Density of states near the Fermi level and mean nearest-neighbour distance in a set of crystals that contain rhodium

Using PBEsol in Quantum ESPRESSO, the density of states near the Fermi level and mean nearest-neighbour distance were calculated for 10 crystals that contain rhodium, and these values make up the table below. The mean atomic mass in the table is not a result of the calculations, since it follows directly from the chemical formula.

| crystal | structure | DOS within 0.2 eV of the Fermi level (states/eV per atom) | mean atomic mass (u) | mean nearest-neighbour distance (Å) |
|---|---|---|---|---|
| Zr3Cu2Rh | Cmmm | 0.88 | 84 | 2.776 |
| Ga2RhRu | Heusler | 0.28 | 86 | 2.586 |
| AuRhPb4 | I422 | 0.51 | 188 | 2.950 |
| RhRu5 | P-6m2 | 0.87 | 101 | 2.618 |
| Al4CuRh | C2/m | 0.29 | 46 | 2.602 |
| Co4Rh | R-3m | 1.24 | 68 | 2.452 |
| RhPbBi | Ima2 | 0.58 | 173 | 2.905 |
| Al2CuRh | P2/m | 0.34 | 55 | 2.569 |
| TiInRh2 | Heusler | 0.93 | 92 | 2.705 |
| Al5PtRh4 | P4/m | 0.27 | 74 | 2.585 |

The mean nearest-neighbour distance ranges from 2.452 Å for Co4Rh, which has the smallest mean nearest-neighbour distance, up to 2.950 Å for AuRhPb4, which has the largest mean nearest-neighbour distance. There is a tendency in the table for a higher mean atomic mass to go together with a larger mean nearest-neighbour distance, even if not every crystal fits it. RhRu5 does not follow this trend, however: its mean atomic mass is higher than that of Zr3Cu2Rh (101 u against 84 u), yet its mean nearest-neighbour distance, 2.618 Å, is smaller than the 2.776 Å of Zr3Cu2Rh.